# Comparing band gap, volume per atom and formation energy across crystals that contain magnesium

For 9 crystals that contain magnesium, the band gap, volume per atom and formation energy were calculated with PBE. The calculations were done in VASP. The table shows the results. The mean atomic mass column was not calculated. It comes from the formula of each crystal.

| crystal | structure | band gap (eV) | volume per atom (Å³) | formation energy (eV/atom) | mean atomic mass (u) |
|---|---|---|---|---|---|
| MgAlCuAs2 | Pmmm | 0.000 | 22.58 | 0.01 | 53 |
| Mg3Al2Pd3 | Pmm2 | 0.000 | 16.49 | -0.48 | 56 |
| Mg3Sc | P6_3/mmc | 0.000 | 25.78 | 0.21 | 29 |
| MgPb | Pmma | 0.000 | 26.55 | -0.04 | 116 |
| Mg3FeB8 | Cmmm | 0.000 | 8.94 | -0.11 | 18 |
| Ca2MgGe2Pb | P-4m2 | 0.000 | 28.46 | -0.27 | 76 |
| Mg3PbS4 | Pm-3m | 0.000 | 20.69 | -1.05 | 51 |
| Mg4CBr4 | I4/mmm | 0.890 | 20.23 | -0.71 | 48 |
| MgZn3Si4N8 | P1 | 3.265 | 10.63 | -0.88 | 28 |

The columns for mean atomic mass and volume per atom show a trend. The volume per atom mostly increases as the mean atomic mass increases. Comparing Mg3Al2Pd3 and Mg3Sc shows an exception. The mean atomic mass is higher for Mg3Al2Pd3 (56 u) than for Mg3Sc (29 u). The volume per atom, however, is smaller for Mg3Al2Pd3 (16.49 Å³) than for Mg3Sc (25.78 Å³). Of all crystals in the table, Ca2MgGe2Pb has the largest volume per atom, at 28.46 Å³. Mg3FeB8 has the smallest volume per atom, at 8.94 Å³. The 3 crystals that contain lead have a mean volume per atom of 25.23 Å³. The other crystals have a mean volume per atom of 17.44 Å³. PBE tends to give band gaps below the measured values. We should note a known trend. PBE tends to overestimate volumes slightly. This makes the densities slightly too low.